Calculated density and volume per atom of crystals that contain lithium

Using VASP with PBE, density and volume per atom were computed for 11 crystals that contain lithium, and these values make up the table below. Mean atomic masses need no calculation of this kind, since they follow from the formula.

| crystal | structure | density (g/cm³) | mean atomic mass (u) | volume per atom (Å³) |
|---|---|---|---|---|
| Li2IrReO6 | R-3 | 8.0 | 49 | 10.190 |
| Li2SnPb | P4/mmm | 6.5 | 85 | 21.602 |
| NaLiTaO2 | P3m1 | 6.3 | 49 | 12.846 |
| BaLi2YO5 | P4/mmm | 4.7 | 36 | 12.445 |
| Li2MgPb | P6_3/mmc | 4.5 | 61 | 22.831 |
| Li8TaO6 | R-3 | 4.2 | 22 | 8.855 |
| BaLi2SnSe4 | P-42_1m | 4.0 | 73 | 30.640 |
| Li3CoF6 | R-3 | 3.1 | 19 | 10.383 |
| LiMnC2O6 | R32 | 3.0 | 18 | 10.137 |
| Li2Be2CS | P4mm | 2.0 | 13 | 10.330 |
| LiZnC12 | P6/mmm | 1.9 | 15 | 13.417 |

Of all entries, Li2IrReO6 shows the highest density (8.0 g/cm³), while LiZnC12 shows the lowest (1.9 g/cm³). Density and mean atomic mass tend to move together here, a higher density mostly coming with a higher mean atomic mass. Compare BaLi2YO5 with BaLi2SnSe4. With 4.7 g/cm³ against 4.0 g/cm³, BaLi2YO5 has the higher density, and still its mean atomic mass is lower: 36 u against 73 u. Why is BaLi2SnSe4 less dense than BaLi2YO5 despite its heavier atoms? Each atom occupies more space (30.640 Å³ against 12.445 Å³), and since density is mean atomic mass over volume per atom, this outweighs the extra mass. Splitting the table helps. For the 3 crystals that contain carbon, the mean density is 2.3 g/cm³, and for the remaining ones it is 5.2 g/cm³.